The table lists the band gaps of 9 crystals of space group Fm-3m, calculated with HSE06 in the unnamed code. All structures were relaxed with r2SCAN before these calculations. The mean atomic mass is not a calculated result but follows from the formula. These calculations do not establish whether all of the crystals can be made. Some of them exist only on paper.

```
crystal,band gap (eV),mean atomic mass (u)
Ca2SiGeO6,4.1,27.69
Ba2TiSiO6,3.7,44.66
Sr2SiGeO6,3.1,37.19
K2LiSbI6,2.2,96.83
Ba2SiGeO6,1.8,47.14
SrCaNb2O6,0.0,40.95
In3Au,0.0,135.36
AlIr7,0.0,171.57
AlFe6SnC2,0.0,50.48
```

Across the table, the mean atomic mass generally falls as the band gap rises. K2LiSbI6 and SrCaNb2O6 run against this tendency: K2LiSbI6 has the larger band gap (2.2 eV against 0.0 eV), yet its mean atomic mass is higher (96.83 u against 40.95 u). For the 4 crystals that contain silicon, the mean band gap is 3.2 eV. For the remaining crystals it is 0.4 eV.